Ionisation energy and band gap for single layers

Below you will find 12 single layers. Their ionisation energy and band gap were computed with PBE+D3(BJ) in Quantum ESPRESSO 7.5.

```
crystal    ionisation energy (eV)  band gap (eV)
CdF2                          8.8          3.815
MgAl2H8                       7.8          4.678
CdBr2                         7.2          3.261
SiGeP2                        5.7          1.591
AlHO2                         5.7          4.279
GeAsSe                        5.6          1.899
In2NCl                        5.6          1.000
MgIn2Se4                      5.3          0.831
Bi4Sb2Te9                     5.1          0.858
Sb4Te5Se                      4.9          0.639
SrBi2O4                       4.7          2.995
InCuTe2                       4.6          0.818
```

The ionisation energy ranges from 4.6 eV for InCuTe2 up to 8.8 eV for CdF2. On the whole, a larger band gap goes with a higher ionisation energy in this table. Expect some exceptions. The tendency does not hold for SrBi2O4 and In2NCl. The band gap of SrBi2O4 is 2.995 eV and that of In2NCl is 1.000 eV, but the ionisation energy of SrBi2O4 (4.7 eV) is lower than that of In2NCl (5.6 eV). Crystals that contain tellurium (3 of them) have a mean ionisation energy of 4.9 eV, whereas the other crystals average 6.3 eV.